Take 12 single layers. Their minimum direct gap, ionisation energy and electron affinity, as listed below, were obtained from HSE06@PBE calculations in GPAW 26.7.0. One point on the geometry. The structures come from an earlier relaxation with r2SCAN+D3(BJ).

| crystal | minimum direct gap (eV) | ionisation energy (eV) | electron affinity (eV) |
|---|---|---|---|
| HfSn3S8 | 1.90 | 7.4 | 5.5 |
| SiP2 | 2.26 | 6.1 | 3.8 |
| SnPbI6 | 1.64 | 6.7 | 5.2 |
| Cd2I3Cl | 3.13 | 6.9 | 3.8 |
| SnSe2 | 1.82 | 6.5 | 5.0 |
| Hf4Se3S5 | 1.84 | 6.4 | 4.7 |
| GaIn2Se3 | 2.53 | 6.3 | 3.9 |
| LaIO | 5.41 | 7.2 | 1.8 |
| Ga3In3Se4S2 | 2.59 | 6.3 | 3.9 |
| GeAsSe | 2.78 | 6.2 | 3.4 |
| ZrS3 | 2.18 | 6.5 | 4.3 |
| ZrHf2Se5S | 1.70 | 6.1 | 4.6 |

LaIO has the largest minimum direct gap here, 5.41 eV. SnPbI6 has the smallest, 1.64 eV. The minimum direct gap and the electron affinity tend to go opposite ways. A larger minimum direct gap usually comes with a smaller electron affinity. There can be exceptions.

HfSn3S8 and ZrHf2Se5S break the pattern. The minimum direct gap of HfSn3S8 is larger: 1.90 eV against 1.70 eV. But its electron affinity is larger: 5.5 eV against 4.6 eV. The same thing happens with Ga3In3Se4S2 and SiP2. Ga3In3Se4S2 has a minimum direct gap of 2.59 eV, and SiP2 has 2.26 eV. That gives Ga3In3Se4S2 the larger minimum direct gap. But in electron affinity it is 3.9 eV against 3.8 eV, so Ga3In3Se4S2's electron affinity is larger. Now split the table. 3 crystals contain iodine. Their mean minimum direct gap is 3.39 eV. The others average 2.18 eV.